Volume per atom and density of crystals that contain tantalum

This table holds volume per atom and density for 11 crystals that contain tantalum. The calculations used PBE as implemented in the unnamed code. The mean atomic mass was not computed. It is taken from each formula.

| crystal | structure | volume per atom (Å³) | density (g/cm³) | mean atomic mass (u) |
|---|---|---|---|---|
| Ta2N | P-31m | 13.47 | 15.5 | 125.30 |
| Ta3N | P4/mmm | 15.53 | 14.9 | 139.21 |
| TaN | WC type | 10.92 | 14.8 | 97.48 |
| TaBi | rock salt | 24.85 | 13.0 | 194.96 |
| Ta2C3 | P-3m1 | 10.21 | 12.9 | 79.59 |
| Ta3Si | R-3 | 18.65 | 12.7 | 142.73 |
| Ta3B2N | P6mm | 14.51 | 11.0 | 96.41 |
| TaAu3P | P4mm | 25.66 | 10.4 | 160.57 |
| TaRh3Si | Pm-3m | 16.57 | 10.4 | 103.55 |
| TaSi2 | P6_222 | 14.66 | 8.9 | 79.04 |
| TaAgS2 | P-3m1 | 18.55 | 7.9 | 88.23 |

Of all crystals here, TaAu3P has the largest volume per atom (25.66 Å³) and Ta2C3 the smallest volume per atom (10.21 Å³). The mean atomic mass and the volume per atom mostly go together: a higher mean atomic mass usually means a larger volume per atom.

Not all crystals follow this. Ta2N has a higher mean atomic mass than TaAgS2, 125.30 u against 88.23 u. Its volume per atom, 13.47 Å³, is still smaller than the 18.55 Å³ of TaAgS2. This also happens for TaN and TaSi2. TaN has the higher mean atomic mass, 97.48 u compared with 79.04 u. Still, the volume per atom of TaN is smaller, 10.92 Å³ compared with 14.66 Å³. Of the crystals, 4 contain nitrogen. Their mean volume per atom is 13.61 Å³, against 18.45 Å³ for the others.